The following table gathers calculated change in volume per atom and distance to the site's neighbours for 13 point defects in crystals that contain antimony. The calculations were performed in UPET at the PET-MAD-S 1.6 level.

```
crystal      crystal structure                                          defect  change in volume (%)  mean distance to neighbours (Å)
Rb2SbCl6                 Fm-3m                       S-doped, cell of 36 atoms                 0.553                           2.3136
AlGa3Sb2As2               P3m1                      Te-doped, cell of 32 atoms                 0.508                           2.7198
AlGa2In2Sb5                 Cm                      Sn-doped, cell of 30 atoms                 0.337                           2.8361
LaPd2Sb2                P4/nmm                      Sr-doped, cell of 30 atoms                 0.314                           3.5978
GaIn2Sb2As                  Cm                      Al-doped, cell of 36 atoms                 0.071                           2.6159
Mg6CuSb                   Amm2                                        2.08% In                -0.026                           3.1292
Sb                        R-3m                      Te-doped, cell of 32 atoms                -0.236                           3.2725
Al2GaIn3Sb6                 Cm                                        16.7% Cd                -0.340                           2.7704
Al3InSb2AsP               Pmm2                       S-doped, cell of 32 atoms                -0.474                           2.5427
Ga8Sb3As2P3                 Pm                      Se-doped, cell of 32 atoms                -0.562                           2.6198
Al3SbAsP                    Cm                      Ge-doped, cell of 36 atoms                -1.213                           2.4465
Cu2BiSb                  P-6m2  25% Cd, −2% biaxial strain in the (0001) plane                -1.666                           2.7415
Cs3Sb2Cl9                 P321                       S-doped, cell of 28 atoms                -2.428                           2.5327
```

No evident connection between the distance to the site's neighbours and the change in volume per atom emerges from these values. Those crystals that contain phosphorus, 3 in number, average 2.5363 Å in distance to the site's neighbours, whereas the rest average 2.8529 Å. The distance to the site's neighbours is largest for Sr-doped LaPd2Sb2, with 3.5978 Å, and smallest for S-doped Rb2SbCl6, with 2.3136 Å.